The following table gives calculated values of Fermi velocity and density of states near the Fermi level for 6 crystals of space group P4/mmm that contain platinum. The calculations were carried out in CP2K 2026.2 at the PBE level. The geometries entering the calculations had been obtained earlier by relaxation with PBEsol. Unlike the other columns, the mean atomic mass was not calculated but derived from the formula of each crystal.

```
crystal  mean atomic mass (u)  mean Fermi velocity (×10⁵ m/s)  DOS within 0.2 eV of the Fermi level (states/eV per atom)
Fe2PtRu                101.96                             2.2                                                        1.5
AuPt                   196.03                             5.1                                                        0.8
PdPt3                  172.91                             3.3                                                        1.8
Cu3Pt                   96.43                             8.0                                                        0.3
FePt                   125.46                             5.3                                                        0.6
CuPtTe2                128.46                             8.6                                                        0.6
```

The calculated Fermi velocity reaches its largest value for CuPtTe2, namely 8.6 ×10⁵ m/s, and its smallest for Fe2PtRu, namely 2.2 ×10⁵ m/s. The Fermi velocity and the density of states near the Fermi level broadly move in opposite directions, so that crystals whose Fermi velocity is higher usually have a lower density of states near the Fermi level. One pair that departs from this trend is PdPt3 and Fe2PtRu. Although the Fermi velocity of PdPt3 is higher (3.3 ×10⁵ m/s compared with 2.2 ×10⁵ m/s), its density of states near the Fermi level of 1.8 states/eV per atom is higher than the 1.5 states/eV per atom found for Fe2PtRu.